## Crystals that contain sulfur: minimum direct gaps

This table gives calculated values of minimum direct gaps for 9 crystals that contain sulfur. The calculations were done with G0W0@PBE in VASP 6.6.1. These calculations start from crystal structures that had been relaxed with another method, namely r2SCAN. Unlike the other columns, the mean atomic mass is simply worked out from the formula of each crystal.

\begin{tabular}{lrr}
\hline
crystal & minimum direct gap (eV) & mean atomic mass (u) \\
\hline
NaCSN (R3m) & 6.8 & 20 \\
SrCaS2 (P4/mmm) & 4.1 & 48 \\
ZnS (zinc blende) & 3.3 & 49 \\
ZnS (P6\_3mc) & 3.3 & 49 \\
Li2ScAsS4 (C2/m) & 2.9 & 33 \\
Mg3HgSe2S2 (P3m1) & 1.9 & 62 \\
MgSnS3 (Cm) & 1.7 & 48 \\
CaHgSO (P6\_3mc) & 1.6 & 72 \\
GaTlS2 (I4/mcm) & 1.4 & 85 \\
\hline
\end{tabular}

As a rule, crystals with a larger minimum direct gap have a lower mean atomic mass, though there are exceptions. Compare ZnS (zinc blende) with MgSnS3. Although ZnS (zinc blende) has the larger minimum direct gap of the two (3.3 eV and 1.7 eV), its mean atomic mass of 49 u is higher than the 48 u of MgSnS3. The minimum direct gap ranges from 1.4 eV for GaTlS2 up to 6.8 eV for NaCSN.